The following 12 crystals that contain silicon are listed with their density, formation energy and volume per atom, as calculated in the unnamed plane-wave code with r2SCAN+rVV10+SOC.

```
crystal     structure  density (g/cm³)  formation energy (eV/atom)  volume per atom (Å³)
PdSi             Pnma            7.630                      -0.519                 14.64
MoSiC2         P6_3mc            5.313                       0.230                 11.57
PdPtSi2        Pmn2_1           10.050                      -0.601                 14.78
PtSi             Pnma           12.427                      -0.657                 14.91
CaSiF6          Fm-3m            2.509                      -3.788                 15.07
Si2Ge3Sn3        P3m1            5.007                       0.094                 26.12
SiH9C3Cl       P2_1/m            1.196                      -0.383                 10.77
NbSiC2         P6_3mc            4.914                       0.036                 12.25
MgBeSi2As4        I-4            3.849                      -0.305                 20.99
Si2Sn3C3         P3m1            5.447                       0.580                 17.08
TiSi8SnC10        R3m            3.824                      -0.134                 11.10
WSiC2          P6_3mc            8.470                       0.263                 11.56
```

The largest volume per atom belongs to Si2Ge3Sn3, at 26.12 Å³. The smallest belongs to SiH9C3Cl, at 10.77 Å³. Sorting by volume per atom gives no clear pattern in density. Mean atomic mass (u) over volume per atom (Å³) gives density. A factor of 1.6605 converts the result to g/cm³. Similar volume per atom, different density: PtSi (14.91 Å³, 12.427 g/cm³) and CaSiF6 (15.07 Å³, 2.509 g/cm³). Crystals that contain carbon (6 of them) average 12.39 Å³ in volume per atom. The remaining crystals average 17.75 Å³.